Computed Young's modulus, lattice parameter a, elastic constant C12 and transverse speed of sound for crystals of space group I4/mmm that contain hydrogen

Below are the calculated Young's modulus, lattice parameter a, elastic constant C12 and transverse speed of sound of 7 crystals of space group I4/mmm that contain hydrogen. All values come from PET-OMAD-S calculations in UPET 0.3.1.

```
crystal  Young's modulus (GPa)  a (Å)  C12 (GPa)  transverse speed of sound (km/s)
Hf3TiH8                  54.30   4.76      136.6                             1.372
HfH2                     86.49   3.46      135.6                             1.616
Zr3TiH8                  52.55   4.80      132.0                             1.845
ZrH2                     64.28   3.51      108.3                             1.982
Sr2HgH6                  50.97   4.13        9.6                             1.868
Ba2HgH6                  51.81   4.28        8.0                             1.833
Ca2ZnH6                  85.87   3.68        3.5                             3.477
```

Crystals with a higher transverse speed of sound mostly have a lower elastic constant C12. ZrH2 and Ba2HgH6 run against this tendency. The transverse speed of sound is 1.982 km/s for ZrH2 and 1.833 km/s for Ba2HgH6, but the elastic constant C12 of ZrH2, 108.3 GPa, is higher than that of Ba2HgH6, 8.0 GPa.